# Work function, density of states near the Fermi level, surface energy and mean nearest-neighbour distance of films with (001) faces

Here are work function, density of states near the Fermi level, surface energy and mean nearest-neighbour distance for 13 films with (001) faces. All values come from PBEsol calculations run in Quantum ESPRESSO 7.5.

| crystal | crystal structure | film | work function (eV) | DOS within 0.2 eV of the Fermi level (states/eV per atom) | surface energy (J/m²) | mean nearest-neighbour distance (Å) |
|---|---|---|---|---|---|---|
| Ba2PdO3(001) | Immm | 6.6 Å | 2.3 | 0.158 | 0.48 | 2.270 |
| Zr3CN2(001) | I4/mmm | 6.9 Å | 2.4 | 0.249 | 1.43 | 2.243 |
| Au(001) | fcc | 16.3 Å | 5.2 | 0.267 | 1.19 | 2.870 |
| YCrO4(001) | I4_1/a | 11.1 Å | 4.8 | 0.429 | 0.71 | 1.798 |
| Al(001) | fcc | 14.1 Å | 4.3 | 0.449 | 1.14 | 2.829 |
| Al6Ni5Pd(001) | C2/m | 12.3 Å | 4.8 | 0.469 | 1.80 | 2.464 |
| ScSe(001) | rock salt | 21.6 Å | 3.2 | 0.567 | 0.44 | 2.658 |
| TiAu4(001) | I4/m | 5.9 Å | 4.6 | 0.934 | 1.75 | 2.780 |
| TiCu(001) | P4/nmm | 11.7 Å | 4.3 | 1.098 | 2.73 | 2.553 |
| VNi2(001) | Immm | 11.3 Å | 5.0 | 1.192 | 3.11 | 2.474 |
| Co2P(001) | Pnma | 9.8 Å | 5.0 | 1.233 | 2.34 | 2.167 |
| Ru(001) | fcc | 13.2 Å | 5.0 | 1.332 | 3.39 | 2.613 |
| Pd(001) | fcc | 5.8 Å | 5.3 | 2.229 | 1.93 | 2.721 |

Ru(001) comes out with the highest surface energy, 3.39 J/m². The lowest surface energy belongs to ScSe(001), at 0.44 J/m². On the whole, crystals with a higher surface energy also have a higher density of states near the Fermi level, though not every pair follows this. Not every pair follows it. For Zr3CN2(001) the surface energy is 1.43 J/m² and for ScSe(001) it is 0.44 J/m², but the density of states near the Fermi level of Zr3CN2(001) (0.249 states/eV per atom) is lower than that of ScSe(001) (0.567 states/eV per atom). VNi2(001) and Pd(001) are another exception: VNi2(001) has the higher surface energy (3.11 J/m² against 1.93 J/m²), yet its density of states near the Fermi level is lower than that of Pd(001) (1.192 states/eV per atom against 2.229 states/eV per atom).